**Computed density and Fermi velocity of selected crystals that contain molybdenum**

The table lists the density and Fermi velocity of 17 crystals that contain molybdenum, calculated with r2SCAN in GPAW. The mean atomic mass requires no calculation, since it is fixed by the chemical formula.

| crystal | structure | density (g/cm³) | mean atomic mass (u) | mean Fermi velocity (×10⁵ m/s) |
|---|---|---|---|---|
| TiAlMo | half-Heusler | 5.02 | 57 | 2.2 |
| MoSiN2 | P4/mmm | 6.38 | 38 | 5.9 |
| TiMoC2 | R-3m | 6.84 | 42 | 5.4 |
| NbMoSiC | R3m | 6.98 | 57 | 3.6 |
| MoC | zinc blende | 7.06 | 54 | 3.8 |
| MoP | WC type | 7.28 | 63 | 6.3 |
| TiMo | Cmme | 7.35 | 72 | 3.0 |
| PdMoSi | half-Heusler | 7.42 | 77 | 1.9 |
| NbMoC2 | Pmm2 | 8.09 | 53 | 3.7 |
| AlMo3 | Immm | 8.49 | 79 | 3.9 |
| MoN | rock salt | 9.02 | 55 | 5.9 |
| HfMoSiC | R3m | 9.15 | 79 | 3.6 |
| NiMo | P4/mmm | 9.92 | 77 | 4.0 |
| CoRuMo2 | P3m1 | 10.34 | 88 | 4.0 |
| WMo3 | P2/m | 12.43 | 118 | 7.6 |
| TaMo | Cmmm | 13.71 | 138 | 6.7 |
| PtRh2Mo | Pmm2 | 14.12 | 124 | 3.6 |

The density ranges from 5.02 g/cm³ for TiAlMo to 14.12 g/cm³ for PtRh2Mo. The data show a tendency for the density to be higher in crystals whose mean atomic mass is higher. TiMo and MoN depart from this tendency. TiMo has the higher mean atomic mass (72 u against 55 u), yet its density (7.35 g/cm³) is lower than that of MoN (9.02 g/cm³). Although its atoms are heavier, TiMo is the less dense of the two, because they take up more room, 16.25 Å³ per atom against 10.12 Å³ for MoN. As density is the mean atomic mass divided by the volume per atom, this accounts fully for the difference. Averaged over the 3 crystals that contain titanium, the density is 6.40 g/cm³. For the remaining crystals, the mean is 9.31 g/cm³.